# Calculated formation energy and volume per atom for crystals that contain hafnium

The table lists formation energy and volume per atom for 14 crystals that contain hafnium. All values are calculated with PBEsol in VASP 6.6.1.

| crystal | structure | formation energy (eV/atom) | volume per atom (Å³) |
|---|---|---|---|
| SrHf5 | P2/m | 0.35 | 24.039 |
| HfTi5Ga4 | P4/m | -0.44 | 16.320 |
| Hf2NiPt5Si8 | Pm | -0.57 | 15.511 |
| HfNi2Sb | P6_3/mmc | -0.58 | 15.277 |
| Hf4Ni4Si3Pb | P-43m | -0.70 | 16.463 |
| HfTiSi2 | P2_1/m | -0.86 | 15.676 |
| HfVCN | I-4m2 | -1.09 | 10.402 |
| Mg4HfSi2SnN8 | P1 | -1.12 | 12.214 |
| HfTi3NbN5 | I4mm | -1.80 | 10.047 |
| HfNbPb2O6 | P4/mmm | -2.35 | 13.521 |
| SrHf2CdO6 | Fm-3m | -2.90 | 13.543 |
| ZrHfSi2O8 | Pmmm | -2.90 | 10.444 |
| Hf2TiVO8 | P-4m2 | -3.08 | 10.094 |
| HfSiO4 | P4/nbm | -3.21 | 9.484 |

Crystals with a larger volume per atom mostly have a higher formation energy. Against the trend, SrHf2CdO6 has a larger volume per atom than HfVCN, 13.543 Å³ against 10.402 Å³, while its formation energy of -2.90 eV/atom is lower than the -1.09 eV/atom of HfVCN. The highest formation energy belongs to SrHf5 at 0.35 eV/atom, the lowest formation energy to HfSiO4 at -3.21 eV/atom.